Single layers: band gap and electron affinity

The calculations used r2SCAN as implemented in VASP. They were carried out for 6 single layers. The table gives the resulting band gap and electron affinity. The calculations used structures relaxed earlier with rev-vdW-DF2.

\begin{tabular}{lrr}
\hline
crystal & band gap (eV) & electron affinity (eV) \\
\hline
PbBr2 & 3.28 & 4.062 \\
SnO & 2.87 & 2.813 \\
BN & 5.25 & 0.799 \\
BP & 1.11 & 4.160 \\
BAs & 1.00 & 4.122 \\
Si3H & 1.11 & 3.675 \\
\hline
\end{tabular}

The band gap and the electron affinity tend to move in opposite directions. This holds for most entries. PbBr2 and SnO go against this tendency. PbBr2 has the larger band gap, 3.28 eV against 2.87 eV. Yet its electron affinity is larger, 4.062 eV against 2.813 eV. The largest band gap in the table belongs to BN, with 5.25 eV. The smallest belongs to BAs, with 1.00 eV.